### Volume per atom and density in crystals that contain germanium, computed values

Here you find calculated volume per atom and density for 8 crystals that contain germanium. The method is PBE, and the program is the unnamed code.

```
crystal           volume per atom (Å³)  density (g/cm³)
MoGe (P2_13)                     15.60              9.0
Co3PtSi3Ge (Pm)                  13.01              8.4
Hf3GeO8 (P2/m)                   12.09              8.4
TiTa3Si6Ge2 (C2)                 15.01              8.3
CdGeAs2 (Amm2)                   26.86              5.2
SiGe (rock salt)                 17.95              4.7
Ge2Te6C (C222)                   40.63              4.2
Si2Ge2C (Cm)                     17.11              4.1
```

Of all crystals in the table, Ge2Te6C has the largest volume per atom (40.63 Å³). Hf3GeO8 has the smallest volume per atom (12.09 Å³). As a rule, a higher density comes with a smaller volume per atom. There may be exceptions. The trend is not strict. For CdGeAs2 the density is 5.2 g/cm³, for Si2Ge2C it is 4.1 g/cm³. So CdGeAs2 has the higher density. But the volume per atom of CdGeAs2 (26.86 Å³) is larger than that of Si2Ge2C (17.11 Å³). CdGeAs2 has the larger volume per atom, but it is still the denser crystal. The reason is its heavier atoms. Their mean mass is 83.7 u, against 42.7 u for Si2Ge2C. Density is mean atomic mass over volume per atom. PBE usually gives volumes slightly larger than measured. Densities then come out slightly too low.